We ran PBE calculations in FLEUR for 8 crystals that contain indium. The table shows the resulting effective electron masses. Note on the mass column: these values come from the formulas, not from the calculations.

| crystal | structure | electron mass (mₑ) | mean atomic mass (u) |
|---|---|---|---|
| CsInTeSe | Fmmm | 0.415 | 113.58 |
| InP | zinc blende | 0.037 | 72.90 |
| YScIn2N4 | Pmm2 | 0.201 | 52.44 |
| Li4InAg3S4 | P-43m | 0.735 | 49.54 |
| ScInN2 | Pmmn | 0.245 | 46.95 |
| Y2Sc3InN6 | C2/m | 0.336 | 42.63 |
| AlGaIn2O6 | R3 | 0.216 | 42.23 |
| Sc10GaInN12 | C2/m | 0.267 | 33.42 |

The effective electron mass ranges from 0.037 mₑ for InP to 0.735 mₑ for Li4InAg3S4. We see no clear pattern between effective electron mass and mean atomic mass in this set.